For this table I ran GPAW 26.7.0 with r2SCAN on 10 films with (110) faces and took their work function and surface energy from the output.

| crystal | crystal structure | film | work function (eV) | surface energy (J/m²) |
|---|---|---|---|---|
| LaC2(110) | I4/mmm | 5.5 Å | 2.08 | 0.663 |
| KHg2(110) | Imma | 10.8 Å | 2.69 | 0.309 |
| ScS(110) | rock salt | 9.1 Å | 2.93 | 1.140 |
| Li(110) | bcc | 14.6 Å | 3.20 | 0.495 |
| NbP(110) | I4_1md | 7.0 Å | 3.90 | 2.267 |
| TiNbGe4(110) | F222 | 8.6 Å | 4.08 | 1.845 |
| Nb2Cr2CN(110) | P4mm | 8.6 Å | 4.15 | 2.041 |
| ScInAu2(110) | Heusler | 9.5 Å | 4.24 | 1.059 |
| NbRh(110) | P4/mmm | 6.0 Å | 4.44 | 2.542 |
| Al2Ru(110) | I4/mmm | 4.5 Å | 4.55 | 1.907 |

I see a general trend: a larger work function usually comes with a higher surface energy. One case that goes against this is ScInAu2(110) and NbP(110): ScInAu2(110) has the larger work function of the two (4.24 eV against 3.90 eV), yet its surface energy of 1.059 J/m² is lower than the 2.267 J/m² of NbP(110). If I take only the 4 crystals that contain niobium, the work function averages 4.14 eV. The others average 3.28 eV.